For 6 elemental crystals, we calculated the density and volume per atom with PBE, using the unnamed code. The results are collected in the table below.

```
crystal	density (g/cm³)	volume per atom (Å³)
Cl (Pnma)	2.072	28.41
K (hcp)	0.877	73.99
Y (bcc)	4.471	33.02
Tc (bcc)	11.022	14.61
P (C2)	2.527	20.35
Cr (fcc)	7.268	11.88
```

The volume per atom and the density largely run against each other here: a larger volume per atom usually comes with a lower density. One departure concerns Y and Cl. With 33.02 Å³, Y has a larger volume per atom than Cl with 28.41 Å³, but its density is higher: 4.471 g/cm³ compared with 2.072 g/cm³. Since density is the mean atomic mass divided by the volume per atom, the heavier atoms of Y (88.9 u, against 35.5 u for Cl) explain why it is denser despite its larger volume per atom. At the top end of the volume per atom values sits K with 73.99 Å³. At the bottom end is Cr with 11.88 Å³.